Calculated band gap and formation energy of crystals of space group P2/m that contain oxygen

This table gives calculated band gap and formation energy for 15 crystals of space group P2/m that contain oxygen. The calculations used PBEsol and were run in GPAW 26.7.0. The mean atomic mass comes straight from the formula, not from the calculations.

| crystal | mean atomic mass (u) | band gap (eV) | formation energy (eV/atom) |
|---|---|---|---|
| Zr3SiO8 | 36 | 2.6 | -3.18 |
| LuYO3 | 62 | 4.0 | -3.58 |
| TiNb3O8 | 38 | 0.0 | -2.74 |
| BaSrBi4O12 | 70 | 1.5 | -1.44 |
| Co2NiCuO4 | 38 | 0.0 | -0.87 |
| Si2GeSnO8 | 31 | 2.4 | -2.16 |
| ZrWGe4O8 | 50 | 0.0 | -1.74 |
| Co2PdPbO4 | 62 | 0.0 | -0.91 |
| HfGe2SnO8 | 48 | 1.4 | -2.14 |
| NbVO5 | 32 | 1.1 | -2.42 |
| HfIrRu2O8 | 58 | 0.0 | -1.59 |
| WMoSO9 | 38 | 0.0 | -1.43 |
| WMoTeO9 | 46 | 0.2 | -1.65 |
| ZrHf2GeO8 | 54 | 2.5 | -3.02 |
| TiSi3O8 | 22 | 1.2 | -2.78 |

As a rule, a larger band gap comes with a lower formation energy here, with some exceptions. Compare BaSrBi4O12 and TiNb3O8. The band gap is 1.5 eV for BaSrBi4O12 and 0.0 eV for TiNb3O8, so BaSrBi4O12 has the larger band gap. Still, its formation energy of -1.44 eV/atom is higher than the -2.74 eV/atom of TiNb3O8. Crystals that contain tungsten (3 of them) average 0.1 eV in band gap, against 1.4 eV for the remainder.